Calculated with LDA in GPAW, the band gaps of 8 crystals of space group Fm-3m that contain selenium are collected in the table below. Structures used here had been relaxed beforehand with PBEsol. Unlike the other columns, the mean atomic mass is taken from the formula rather than calculated.

```
crystal	band gap (eV)	mean atomic mass (u)
Ba2TaBiSe6	0.388	113.8
Cs2SeBr6	1.639	91.6
Sr2FeMoSe6	0.000	80.1
Sr2FeWSe6	0.000	88.9
Cs2SeCl6	2.529	61.9
K2SeBr6	1.395	70.7
Rb2SeBr6	1.486	81.0
Sr2CrFeSe6	0.000	75.7
```

The series K2SeBr6 1.395 eV, Rb2SeBr6 1.486 eV, Cs2SeBr6 1.639 eV replaces one element by the next one down its group, and band gap grows at each step. Band gap and mean atomic mass do not appear to be related in any clear way here. Averaged over the 3 crystals that contain strontium, the band gap is 0.000 eV, against 1.487 eV for the rest.